## Calculated electron affinity and minimum direct gap of films that contain germanium

The table below lists the electron affinity and minimum direct gap of 21 films that contain germanium, all calculated with PBEsol in VASP. Keep in mind that the geometries were taken from a PBE relaxation done beforehand.

<table>
<tr><th>crystal</th><th>crystal structure</th><th>film</th><th>electron affinity (eV)</th><th>minimum direct gap (eV)</th></tr>
<tr><td>GeSn(110)</td><td>zinc blende</td><td>11.0 Å, H-capped</td><td>4.1</td><td>0.316</td></tr>
<tr><td>Mg6SiGeSn(100)</td><td>Imm2</td><td>9.2 Å</td><td>3.5</td><td>0.374</td></tr>
<tr><td>Si5Ge2C(100)</td><td>I-4</td><td>13.2 Å</td><td>4.5</td><td>0.426</td></tr>
<tr><td>Ge2SnN4(010)</td><td>P2_1/m</td><td>6.4 Å</td><td>5.5</td><td>0.568</td></tr>
<tr><td>Si7Ge(010)</td><td>Cmm2</td><td>14.2 Å, H-capped</td><td>4.0</td><td>0.602</td></tr>
<tr><td>Si3Ge3SnC(010)</td><td>Cm</td><td>3.8 Å</td><td>4.2</td><td>0.836</td></tr>
<tr><td>Si3GeSn2(010)</td><td>Cm</td><td>8.2 Å, H-capped</td><td>3.7</td><td>0.843</td></tr>
<tr><td>Si4Ge(100)</td><td>C2/m</td><td>16.9 Å, H-capped</td><td>3.8</td><td>0.852</td></tr>
<tr><td>GeSn2Te2Se(11-20)</td><td>P3m1</td><td>4.3 Å</td><td>3.9</td><td>0.994</td></tr>
<tr><td>ZnGeP2(110)</td><td>I-42d</td><td>7.8 Å</td><td>4.7</td><td>1.057</td></tr>
<tr><td>Si3Ge(11-20)</td><td>P3m1</td><td>15.6 Å, H-capped</td><td>3.6</td><td>1.110</td></tr>
<tr><td>SiGeSn(010)</td><td>Cm</td><td>8.4 Å, H-capped</td><td>3.5</td><td>1.204</td></tr>
<tr><td>GeSnO4(010)</td><td>Cmmm</td><td>6.6 Å</td><td>6.5</td><td>1.226</td></tr>
<tr><td>Si2GeSn(11-20)</td><td>R3m</td><td>6.2 Å, H-capped</td><td>3.4</td><td>1.339</td></tr>
<tr><td>Ge2N2O(010)</td><td>Cmc2_1</td><td>5.8 Å</td><td>5.1</td><td>1.396</td></tr>
<tr><td>ZnGeN2(010)</td><td>Pna2_1</td><td>13.0 Å</td><td>4.5</td><td>1.496</td></tr>
<tr><td>GeSnN2(010)</td><td>Ima2</td><td>7.8 Å</td><td>3.6</td><td>1.847</td></tr>
<tr><td>SiGe2Sn(110)</td><td>I-42d</td><td>4.2 Å, H-capped</td><td>3.2</td><td>1.920</td></tr>
<tr><td>SiGe5(11-20)</td><td>P3m1</td><td>4.0 Å, H-capped</td><td>3.1</td><td>2.016</td></tr>
<tr><td>SiGeN2O(010)</td><td>Cc</td><td>11.4 Å</td><td>4.3</td><td>2.358</td></tr>
<tr><td>GeO2(0001)</td><td>P3_221</td><td>7.7 Å</td><td>5.8</td><td>2.551</td></tr>
</table>

In this table, the electron affinity and the minimum direct gap show no clear relation to each other. The largest minimum direct gap belongs to GeO2(0001), with 2.551 eV, and the smallest minimum direct gap to GeSn(110), with 0.316 eV. For the 4 entries that contain oxygen, the mean minimum direct gap comes to 1.883 eV. For all other entries it is 1.047 eV.